The table lists the mean nearest-neighbour distance, band gap and in-plane Young's modulus of 10 sheets that contain sulfur, which we calculate with PBEsol in VASP 6.6.1.

| crystal | mean nearest-neighbour distance (Å) | band gap (eV) | in-plane Young's modulus (N/m) |
|---|---|---|---|
| SiPbCS | 2.03 | 0.6 | 53.11 |
| PbPS3 | 2.22 | 2.1 | 15.27 |
| GeSnS2 | 2.46 | 1.3 | 32.77 |
| Al2GaIn3Se3S3 | 2.48 | 2.1 | 62.79 |
| AlInSeS | 2.48 | 2.1 | 63.29 |
| Al2TeS | 2.49 | 0.9 | 66.97 |
| CrGaS2I2 | 2.50 | 0.4 | 73.01 |
| SbAsS3 | 2.59 | 0.8 | 77.95 |
| ScSnSbS4 | 2.66 | 0.9 | 94.91 |
| Ge2Bi2S5 | 2.70 | 0.6 | 135.81 |

PbPS3 gives the lowest in-plane Young's modulus we find in this table, 15.27 N/m, while Ge2Bi2S5 gives the highest in-plane Young's modulus, 135.81 N/m. In most cases, a higher in-plane Young's modulus goes with a larger mean nearest-neighbour distance. SiPbCS and PbPS3 go against this tendency: SiPbCS has the higher in-plane Young's modulus (53.11 N/m against 15.27 N/m), yet its mean nearest-neighbour distance is smaller, 2.03 Å against 2.22 Å.